Crystals that contain indium and their calculated effective electron mass and minimum direct gap

Using VASP 6.6.1 at the r2SCAN level, the effective electron mass and minimum direct gap were computed for 13 crystals that contain indium, and the table below reports them. Unlike the other columns, the mean atomic mass comes from the formula of each crystal rather than from the calculations.

\begin{tabular}{lrrr}
\hline
crystal & mean atomic mass (u) & electron mass (mₑ) & minimum direct gap (eV) \\
\hline
AlInO3 (P6\_3/mmc) & 38.0 & 0.29 & 3.3 \\
InTlB2O6 (R-3) & 43.7 & 0.46 & 2.8 \\
Sc2AlInN4 (Cm) & 36.0 & 0.53 & 1.9 \\
ScInAg2S4 (P222\_1) & 63.0 & 0.33 & 1.8 \\
Zr2InAgO6 (I-42m) & 50.1 & 0.33 & 1.7 \\
LiInCd2Se4 (I-42m) & 82.8 & 0.17 & 1.6 \\
AlInCu2O4 (P2/m) & 41.6 & 0.57 & 1.5 \\
ScAl3In4N8 (Pm) & 43.6 & 0.21 & 1.4 \\
Sc6GaInN8 (C2) & 35.4 & 0.45 & 1.4 \\
In2CdGeP4 (I-42m) & 67.3 & 0.09 & 1.1 \\
GaIn5P6 (P-4m2) & 69.1 & 0.09 & 1.1 \\
ScIn5N6 (P31m) & 58.6 & 0.15 & 1.0 \\
LiInTe2 (R3m) & 94.2 & 0.11 & 0.4 \\
\hline
\end{tabular}

The two properties tend to move in opposite directions: where the mean atomic mass is higher, the effective electron mass is usually smaller. The comparison between InTlB2O6 and AlInO3 departs from this pattern, since InTlB2O6 has the higher mean atomic mass, 43.7 u against 38.0 u, while its effective electron mass is larger, 0.46 mₑ against 0.29 mₑ. If the crystals that contain oxygen are taken separately, their 4 values of effective electron mass average 0.41 mₑ, whereas the others average 0.24 mₑ.